## Crystals that contain oxygen compared by minimum direct gaps

Calculations with optB86b-vdW in VASP supplied the minimum direct gaps for the 20 crystals that contain oxygen listed here. All structures entered the calculations already relaxed, the relaxation having been done with PBE. Mean atomic masses follow from the chemical formulas and are therefore not computed quantities.

\begin{tabular}{lrrr}
\hline
crystal & structure & minimum direct gap (eV) & mean atomic mass (u) \\
\hline
GaIn3O6 & R3 & 1.302 & 51.0 \\
HfTi2O6 & P-3m1 & 1.674 & 41.1 \\
BaTiAl2O6 & R32 & 1.683 & 33.5 \\
HfPb4O6 & R-3c & 1.727 & 100.3 \\
BaSrTi2O6 & Fm-3m & 1.770 & 41.7 \\
ScAl2InO6 & P2\_1/c & 1.948 & 31.0 \\
SrTi2PbO6 & I4mm & 2.106 & 48.7 \\
MgZrO3 & I4/mcm & 2.111 & 32.7 \\
HfSn2O6 & P-3m1 & 2.130 & 56.9 \\
Pb2SbPO6 & Fm-3m & 2.171 & 66.3 \\
BaTiO3 & P4mm & 2.343 & 46.6 \\
SrTiO3 & P4mm & 2.398 & 36.7 \\
Ba2SbPO6 & Fm-3m & 2.553 & 52.3 \\
Ta2O5 & Pmmn & 2.880 & 63.1 \\
La2SO2 & P-3m1 & 3.112 & 68.4 \\
NaScHf2O6 & I-42m & 3.159 & 52.1 \\
Ca2SbPO6 & Fm-3m & 3.194 & 32.9 \\
LaTiTaO6 & P312 & 3.500 & 51.5 \\
SrMoO4 & I4\_1/a & 3.693 & 41.3 \\
ZrSiO4 & P2\_1 & 4.880 & 30.6 \\
\hline
\end{tabular}

The largest minimum direct gap in the table belongs to ZrSiO4 (4.880 eV), the smallest to GaIn3O6 (1.302 eV). Knowing the mean atomic mass of one of these crystals says little about its minimum direct gap. BaTiAl2O6 and Ca2SbPO6 have nearly the same mean atomic mass, 33.5 u and 32.9 u, but clearly different minimum direct gaps: 1.683 eV and 3.194 eV. These calculations do not reveal whether each crystal can be made in practice. Some of the structures considered here are purely hypothetical.